Crystals of space group P-3m1, with calculated elastic constant C33, minimum optical phonon frequency, elastic constant C12 and elastic constant C13

The table below lists the elastic constant C33, minimum optical phonon frequency, elastic constant C12 and elastic constant C13 of 9 crystals of space group P-3m1, all calculated with MACE-MPA-0 in MACE.

| crystal | C33 (GPa) | min. optical phonon at Γ (cm⁻¹) | C12 (GPa) | C13 (GPa) |
|---|---|---|---|---|
| HfCdCu2O4 | 270.74 | −34.4 | 76.43 | 105 |
| Fe3Ni6Si2Ge | 293.26 | 43.9 | 149.82 | 114 |
| ZnPb2S3 | 99.88 | −133.8 | 63.39 | 48 |
| Co2PtSi6 | 259.16 | 61.0 | 130.01 | 137 |
| ZrHfVN3 | 375.51 | 73.4 | 173.85 | 188 |
| YNbBe2Si2 | 206.72 | 154.8 | 55.03 | 69 |
| Hf5TaC4 | 268.21 | −29.8 | 107.59 | 65 |
| Ca2MgO3 | 244.52 | 156.3 | 73.31 | 56 |
| NbV2C3 | 523.90 | 153.6 | 179.29 | 234 |

Taken as a whole, the entries with a higher elastic constant C33 also show a higher elastic constant C12 in most cases. The trend does not hold for HfCdCu2O4 and Co2PtSi6. Although the elastic constant C33 of HfCdCu2O4 is higher (270.74 GPa compared with 259.16 GPa), its elastic constant C12 of 76.43 GPa is lower than the 130.01 GPa of Co2PtSi6. The highest elastic constant C12 in the table belongs to NbV2C3 (179.29 GPa), and the lowest to YNbBe2Si2 (55.03 GPa).

Negative entries in the phonon frequency table should be read as imaginary frequencies, and they indicate that the structure is not stable in this form.